**Computed density and mean nearest-neighbour distance for crystals that contain molybdenum**

For 20 crystals that contain molybdenum, the density and mean nearest-neighbour distance were calculated with optB86b-vdW in VASP 6.6.1. The results are given in the following table. Unlike the other columns, the mean atomic mass derives from the chemical formula alone.

```
crystal	mean atomic mass (u)	density (g/cm³)	mean nearest-neighbour distance (Å)
W5Mo3 (P4/mmm)	150.88	15.943	2.732
WMo (CsCl type)	139.90	14.741	2.736
TaMo (CsCl type)	138.45	13.864	2.782
HfMo2 (cubic Laves)	123.46	11.556	2.813
OsMo3 (Pm-3n)	119.52	12.931	2.559
WMoTe2S2 (P3m1)	99.85	7.723	2.529
ZrW2MoN2 (Amm2)	97.14	12.231	2.067
MoTeS (R3m)	85.20	6.732	2.528
ReMoSe2S2 (P-6m2)	84.04	7.466	2.479
WMoN2 (Pmc2_1)	76.95	12.666	2.159
WMo2C3 (R32)	68.63	10.970	2.195
WMoSi4 (P4/mmm)	65.36	7.995	2.602
VNi4Mo (Pmmm)	63.61	9.051	2.501
MoN (rock salt)	54.98	9.044	2.157
MoN (NiAs type)	54.98	9.180	2.171
Zr3Mo3C2N4 (P3m1)	53.46	7.823	2.233
VMoC (P3m1)	52.97	7.584	2.053
Ti2NbMoC4 (P2/m)	41.58	6.624	2.170
MoN2 (P6_3/mmc)	41.32	7.266	1.620
Ti3MoSi8 (C222)	38.69	4.620	2.524
```

In general, crystals with a larger mean nearest-neighbour distance also have a higher mean atomic mass, although the relation is not strict. This does not hold for Ti3MoSi8 and ZrW2MoN2. The mean nearest-neighbour distance is 2.524 Å for Ti3MoSi8 and 2.067 Å for ZrW2MoN2, whereas the mean atomic mass is 38.69 u for Ti3MoSi8 and 97.14 u for ZrW2MoN2, so that the mean atomic mass of Ti3MoSi8 is lower. The mean nearest-neighbour distance ranges from 1.620 Å for MoN2 to 2.813 Å for HfMo2.